The change in volume per atom and distance to the site's neighbours of point defects in crystals that contain germanium as calculated

Listed here are the change in volume per atom and distance to the site's neighbours of 8 point defects in crystals that contain germanium, each value calculated with PBEsol in CP2K.

<table>
<tr><th>crystal</th><th>crystal structure</th><th>defect</th><th>change in volume (%)</th><th>mean distance to neighbours (Å)</th></tr>
<tr><td>SrLi2HfGe2</td><td>P-62m</td><td>As-doped, cell of 36 atoms</td><td>0.08</td><td>2.6165</td></tr>
<tr><td>Si11Ge</td><td>P-4m2</td><td>9.09% Al</td><td>2.32</td><td>2.4884</td></tr>
<tr><td>Ti2Si3Ge</td><td>P2/c</td><td>8.33% Nb</td><td>0.29</td><td>2.8691</td></tr>
<tr><td>SiGe</td><td>Imm2</td><td>10% S</td><td>1.77</td><td>2.8548</td></tr>
<tr><td>Pt2Ge</td><td>P-62m</td><td>16.7% Pd</td><td>-0.70</td><td>2.7264</td></tr>
<tr><td>Pt2SiGe</td><td>Pmn2_1</td><td>25% Ga</td><td>-0.86</td><td>2.6764</td></tr>
<tr><td>Ge</td><td>diamond</td><td>1.85% P</td><td>0.35</td><td>2.4660</td></tr>
<tr><td>GeSn4C3</td><td>P-43m</td><td>6.25% Ga</td><td>-1.66</td><td>2.1859</td></tr>
</table>

I see no clear relation between the change in volume per atom and the distance to the site's neighbours in this table. Separating out the 4 crystals that contain silicon gives a mean change in volume per atom of 0.88 % for them and -0.48 % for the rest.